Comparison of volume per atom and density across crystals with the bcc structure

The table lists the volume per atom and density of 9 crystals with the bcc structure, calculated with PBE in GPAW 26.7.0.

```
crystal,volume per atom (Å³),density (g/cm³)
Rb,88.04,1.6
Ba,62.99,3.6
Fe,11.45,8.1
Sn,27.44,7.2
W,16.13,18.9
Ca,42.27,1.6
Ti,17.15,4.6
Sb,26.21,7.7
Gd,33.22,7.9
```

At the two ends of the range in volume per atom stand Rb, with 88.04 Å³, and Fe, with 11.45 Å³. Crystals with a higher density tend to have a smaller volume per atom.

An exception is Gd. With a higher density than Ti (7.9 g/cm³ and 4.6 g/cm³), it has the larger volume per atom (33.22 Å³ and 17.15 Å³). The higher density of Gd follows from its heavier atoms, 157.25 u on average against 47.87 u for Ti. This outweighs its larger volume per atom, since density is mean atomic mass divided by volume per atom.